The table lists ionisation energy, surface energy and band gap for 9 films with (100) faces. All values were calculated with PBEsol in the unnamed plane-wave code.

| crystal | crystal structure | film | ionisation energy (eV) | surface energy (J/m²) | band gap (eV) |
|---|---|---|---|---|---|
| ScTaO4(100) | Cmmm | 10.0 Å | 6.34 | 2.2 | 0.277 |
| MgGeN2(100) | Pna2_1 | 8.3 Å | 4.91 | 1.7 | 1.381 |
| SiC(100) | C2/m | 19.9 Å | 4.05 | 1.5 | 0.268 |
| Zn4TeSe2S(100) | I-42m | 14.2 Å | 4.77 | 0.9 | 0.640 |
| Cd2SiSnP4(100) | I-4 | 14.4 Å | 5.00 | 0.8 | 0.930 |
| ZrTiO4(100) | Pmma | 3.9 Å | 7.13 | 0.7 | 2.899 |
| K4IrO4(100) | I4/m | 7.8 Å | 1.66 | 0.5 | 0.229 |
| In3AsP2(100) | Imm2 | 4.2 Å | 5.29 | 0.5 | 1.643 |
| In2BAs3(100) | Imm2 | 3.9 Å | 5.01 | 0.4 | 1.155 |

Crystals with a larger band gap tend to have a higher ionisation energy. Exceptions exist. Take MgGeN2(100): its band gap, 1.381 eV, is larger than that of ScTaO4(100), 0.277 eV. Yet its ionisation energy, 4.91 eV, is lower than that of ScTaO4(100), 6.34 eV.